### Table of shear modulus and transverse speed of sound: crystals that contain strontium

PBEsol calculations in VASP gave the shear modulus and transverse speed of sound listed here for 10 crystals that contain strontium. The column of mean atomic mass is taken from the formula alone.

| crystal | structure | mean atomic mass (u) | shear modulus (GPa) | transverse speed of sound (km/s) |
|---|---|---|---|---|
| SrWS4 | I4_1/a | 67 | 11.4 | 1.62 |
| BaSr2Hg3 | P-3m1 | 152 | 16.6 | 1.44 |
| SrMg2 | P6_3/mmc | 45 | 17.5 | 2.66 |
| BaSrHN | Cm | 60 | 23.1 | 2.17 |
| Sr2WMoO8 | I-4 | 49 | 33.0 | 2.43 |
| SrF2 | fluorite | 42 | 34.5 | 2.81 |
| Ba3SrO4 | Pm-3m | 70 | 41.3 | 2.65 |
| SrRu2As2 | I4/mmm | 88 | 47.9 | 2.50 |
| SrSnB2O6 | R-3 | 32 | 50.0 | 3.33 |
| SrCrO2 | P4/mmm | 43 | 66.7 | 3.52 |

The shear modulus is highest for SrCrO2, at 66.7 GPa, and lowest for SrWS4, at 11.4 GPa. In most pairs of crystals, the one with the higher transverse speed of sound also has the higher shear modulus. Compare SrMg2 and Sr2WMoO8: the transverse speed of sound is 2.66 km/s against 2.43 km/s, so higher for SrMg2, but the shear modulus of SrMg2, 17.5 GPa, is lower than the 33.0 GPa of Sr2WMoO8. SrMg2 and Ba3SrO4 almost match in transverse speed of sound (2.66 km/s against 2.65 km/s). Their shear moduli, 17.5 GPa and 41.3 GPa, do not. The 4 crystals that contain oxygen have a mean shear modulus of 47.8 GPa, the others one of 25.2 GPa.